### Lattice parameter c and Fermi velocity in a set of crystals of the NiAs type

The 11 crystals of the NiAs type in the table below are compared by their lattice parameter c and Fermi velocity, which were computed with VASP 6.6.1 at the PBEsol level. It should be said that the mean atomic mass does not come from the calculations but simply from the formula of each crystal.

```json
[
  {"crystal": "NiP", "c (Å)": 4.81, "mean atomic mass (u)": 44.83, "mean Fermi velocity (×10⁵ m/s)": 5.9},
  {"crystal": "IrAs", "c (Å)": 5.43, "mean atomic mass (u)": 133.57, "mean Fermi velocity (×10⁵ m/s)": 6.9},
  {"crystal": "AgAs", "c (Å)": 5.48, "mean atomic mass (u)": 91.40, "mean Fermi velocity (×10⁵ m/s)": 7.3},
  {"crystal": "AlP", "c (Å)": 5.76, "mean atomic mass (u)": 28.98, "mean Fermi velocity (×10⁵ m/s)": 5.8},
  {"crystal": "CrP", "c (Å)": 5.95, "mean atomic mass (u)": 41.48, "mean Fermi velocity (×10⁵ m/s)": 3.5},
  {"crystal": "MoAs", "c (Å)": 6.71, "mean atomic mass (u)": 85.44, "mean Fermi velocity (×10⁵ m/s)": 5.3},
  {"crystal": "GaSb", "c (Å)": 7.20, "mean atomic mass (u)": 95.74, "mean Fermi velocity (×10⁵ m/s)": 9.6},
  {"crystal": "CoNi", "c (Å)": 8.01, "mean atomic mass (u)": 58.81, "mean Fermi velocity (×10⁵ m/s)": 3.2},
  {"crystal": "AgRu", "c (Å)": 9.38, "mean atomic mass (u)": 104.47, "mean Fermi velocity (×10⁵ m/s)": 3.1},
  {"crystal": "LaI", "c (Å)": 9.45, "mean atomic mass (u)": 132.91, "mean Fermi velocity (×10⁵ m/s)": 4.0},
  {"crystal": "SmY", "c (Å)": 11.62, "mean atomic mass (u)": 119.63, "mean Fermi velocity (×10⁵ m/s)": 0.7}
]
```

Of all the crystals in the table, GaSb has the highest Fermi velocity at 9.6 ×10⁵ m/s, while SmY has the lowest Fermi velocity at 0.7 ×10⁵ m/s. In most cases, the crystals with a higher Fermi velocity are the ones whose lattice parameter c is smaller, so the two properties tend to change in opposite directions. One exception can be seen when comparing GaSb with NiP. Although GaSb has the higher Fermi velocity (9.6 ×10⁵ m/s against 5.9 ×10⁵ m/s), its lattice parameter c of 7.20 Å is larger than that of NiP, which is 4.81 Å.